We start with 12 crystals of space group Pmm2 that contain sulfur. Their mean nearest-neighbour distance, formation energy and band gap were calculated with PBE in VASP 6.6.1, and the table shows the results. The mean atomic mass in the table is not a calculated result. It follows directly from the chemical formula.

| crystal | mean nearest-neighbour distance (Å) | formation energy (eV/atom) | band gap (eV) | mean atomic mass (u) |
|---|---|---|---|---|
| CdPbSeS | 2.7424 | -0.47 | 0.00 | 107.7 |
| SnPbSeS | 2.8924 | -0.48 | 0.00 | 109.2 |
| Ge4Te2SeS | 2.7278 | -0.11 | 0.20 | 82.1 |
| HfSnPb2S6 | 2.5255 | -0.66 | 0.22 | 90.4 |
| Zn2Hg2SeS3 | 2.4481 | -0.44 | 0.27 | 88.4 |
| Cd4TeS3 | 2.6090 | -0.57 | 0.39 | 84.2 |
| Zn2Cd2TeS3 | 2.4762 | -0.60 | 0.39 | 72.4 |
| ZnCd3Te2SeS | 2.6023 | -0.52 | 0.45 | 96.1 |
| Zn3CdTeSe2S | 2.4675 | -0.63 | 0.76 | 78.3 |
| Zn4TeSe2S | 2.4496 | -0.65 | 0.84 | 72.4 |
| ZnCd3S4 | 2.4646 | -0.67 | 1.17 | 66.4 |
| MgCdSeS | 2.5339 | -0.97 | 1.57 | 61.9 |

A higher formation energy and a smaller band gap tend to go together in these crystals, even if not every crystal fits the pattern. ZnCd3Te2SeS and HfSnPb2S6 are an example that does not fit. Although the formation energy of ZnCd3Te2SeS is higher (-0.52 eV/atom, versus -0.66 eV/atom for HfSnPb2S6), its band gap is larger (0.45 eV, versus 0.22 eV). Although the formation energy is almost equal for HfSnPb2S6 (-0.66 eV/atom) and ZnCd3S4 (-0.67 eV/atom), their band gap differs clearly, 0.22 eV against 1.17 eV.